### Calculated density and Fermi velocity of crystals of space group P4/mmm

The table contains 9 crystals of space group P4/mmm. For each crystal it shows the density and Fermi velocity, calculated with vdW-DF-C09 in SIESTA.

| crystal | density (g/cm³) | mean Fermi velocity (×10⁵ m/s) |
|---|---|---|
| ZnSnS2 | 5.109 | 7.8 |
| CdSnS2 | 5.606 | 6.8 |
| HgSnS2 | 7.250 | 7.9 |
| LiBi | 7.568 | 13.5 |
| ZrHfB2 | 8.544 | 6.6 |
| Fe2CoRh | 9.430 | 2.9 |
| InNiAu2 | 14.348 | 5.3 |
| ZnNiAu2 | 14.752 | 5.1 |
| RhRe | 17.145 | 5.3 |

When the crystals are compared by Fermi velocity, those with a higher Fermi velocity mostly have a lower density. RhRe and Fe2CoRh do not follow this tendency. RhRe has the higher Fermi velocity (5.3 ×10⁵ m/s against 2.9 ×10⁵ m/s), but its density is higher (17.145 g/cm³ against 9.430 g/cm³). LiBi and ZnSnS2 break the tendency too. The Fermi velocity of LiBi is higher, at 13.5 ×10⁵ m/s compared with 7.8 ×10⁵ m/s for ZnSnS2, but its density is higher, at 7.568 g/cm³ compared with 5.109 g/cm³. Averaged over the 3 crystals that contain sulfur, the density is 5.988 g/cm³. Averaged over the rest, it is 11.965 g/cm³.